## Crystals that contain indium: band gap, formation energy and density

This table contains the band gap, formation energy and density of 10 crystals that contain indium. All values were obtained from calculations with r2SCAN in VASP 6.6.1.

| crystal | structure | band gap (eV) | formation energy (eV/atom) | density (g/cm³) |
|---|---|---|---|---|
| In3Sb2P | P3m1 | 0.000 | −0.23 | 5.36 |
| Al2Ga3InP3N3 | P31m | 0.000 | −0.56 | 4.47 |
| In4SbAs2P | Cmmm | 0.000 | −0.10 | 6.67 |
| InAs | NiAs type | 0.000 | −0.10 | 6.75 |
| GaIn4Sb3P2 | Cm | 0.000 | −0.24 | 5.32 |
| LaSc6InN8 | C2/m | 0.000 | −1.72 | 5.23 |
| InCu | Imma | 0.000 | 0.09 | 8.37 |
| Li2LaIn | Heusler | 0.000 | −0.42 | 4.93 |
| In3Bi | Fm-3m | 0.000 | 0.06 | 8.02 |
| Al2GaInO6 | R3 | 3.958 | −2.62 | 5.68 |

Crystals with a higher formation energy tend to have a higher density as well, although the relation is not strict. Li2LaIn departs from this tendency: its formation energy is higher than that of Al2GaInO6 (−0.42 eV/atom against −2.62 eV/atom), yet its density is lower (4.93 g/cm³ against 5.68 g/cm³). Among the 3 crystals that contain gallium, the density averages 5.16 g/cm³, whereas the remaining crystals average 6.48 g/cm³. These results do not indicate whether all of the crystals can be made. Some of them remain purely theoretical.